Below you will find 6 crystals of space group P-6m2. Their densities of states near the Fermi level were computed with PBEsol in PySCF 2.15.1. The crystal structures had been relaxed with PBE+D3(BJ) before these calculations. The mean atomic mass does not come out of the calculations but follows from the chemical formula.

```
crystal     DOS within 0.2 eV of the Fermi level (states/eV per atom)  mean atomic mass (u)
VMoS4                                                           0.377                 45.86
VBiAs2Cl2                                                       0.797                 80.11
NbBiAs2Cl2                                                      0.538                 87.11
BiSbAs2Cl2                                                      0.519                 91.91
TaBiAs2Cl2                                                      0.498                101.78
ReMoTe4                                                         0.585                132.09
```

The highest density of states near the Fermi level in the table belongs to VBiAs2Cl2 (0.797 states/eV per atom). The lowest density of states near the Fermi level belongs to VMoS4 (0.377 states/eV per atom). Sorting by mean atomic mass does not bring any clear order into density of states near the Fermi level for this set.